Below are 13 films with (10-10) faces. For each, work function and density of states near the Fermi level were calculated with PBEsol, using CP2K. The structures used here come from a relaxation with PBE. That step came first.

```
crystal          crystal structure    film  work function (eV)  DOS within 0.2 eV of the Fermi level (states/eV per atom)
Ti3CN2(10-10)                P-3m1  10.5 Å               3.921                                                      0.402
Al3Ni2(10-10)                P-3m1   3.5 Å               4.355                                                      0.695
Fe2Ni(10-10)                 P-3m1   7.0 Å               4.700                                                      0.880
PtBi2(10-10)                  P31m  17.3 Å               4.230                                                      0.540
RuRe(10-10)                  P-3m1   4.8 Å               4.975                                                      1.214
AgPt(10-10)                   R-3m   5.7 Å               5.074                                                      0.701
LaY(10-10)               NiAs type   6.4 Å               3.184                                                      1.578
CuAuSb2(10-10)               P-3m1   7.5 Å               4.337                                                      0.286
Al6CuPt2(10-10)              P-3m1  14.3 Å               4.381                                                      0.407
ZnPtSn2(10-10)               P-3m1  11.4 Å               4.320                                                      0.460
TiMoN2(10-10)                P-3m1   5.0 Å               4.534                                                      0.524
TiPdGe(10-10)                P-62m  15.4 Å               4.334                                                      0.752
NbN(10-10)               NiAs type   7.8 Å               3.589                                                      0.462
```

The work function is largest for AgPt(10-10) (5.074 eV) and smallest for LaY(10-10) (3.184 eV). No clear link between the work function and the density of states near the Fermi level appears here.